This table gives computed Debye temperatures for 17 crystals that contain sodium. The calculations used MACE-MPA-0 as implemented in MACE. The mean atomic mass column requires no calculation. The formula alone determines it.

| crystal | structure | elastic Debye temperature (K) | mean atomic mass (u) |
|---|---|---|---|
| NaLi7B4O10 | P1 | 548 | 12.49 |
| NaAlGe | half-Heusler | 290 | 40.87 |
| Na2TaNbO6 | Fm-3m | 608 | 41.58 |
| NaScMn4As4 | C2/m | 279 | 58.74 |
| Na2GaInS4 | I-4 | 232 | 44.85 |
| KNaSb2O6 | R3 | 349 | 40.16 |
| NaBr | rock salt | 210 | 51.45 |
| Na5Li2AgO4 | C2/m | 317 | 25.06 |
| NaGdGa6 | P4/mmm | 245 | 74.82 |
| NaLaSO | P4/nmm | 322 | 52.49 |
| NaMnP | P4/nmm | 367 | 36.30 |
| Cs4NaLi3Si2O8 | P1 | 253 | 42.20 |
| NaGa2AgSe4 | I-4 | 176 | 73.27 |
| Na5Au3O4 | I4/mmm | 283 | 64.15 |
| NaMn2InTe4 | I-42m | 137 | 94.76 |
| NaLi2Ga3Se3S3 | P31m | 275 | 48.26 |
| K3NaTe2O6 | P-3 | 247 | 40.96 |

We observe an inverse trend between the mean atomic mass and the Debye temperature. Exceptions may occur. The trend does not hold for NaLaSO and K3NaTe2O6. NaLaSO has a mean atomic mass of 52.49 u, which is higher than the 40.96 u of K3NaTe2O6. Its Debye temperature of 322 K is still higher than the 247 K of K3NaTe2O6. The mean Debye temperature is 366 K over the 8 crystals that contain oxygen. It is 246 K over the remaining crystals.

Calculations of this kind do not establish that each crystal can be made. Some of these crystals exist only on paper.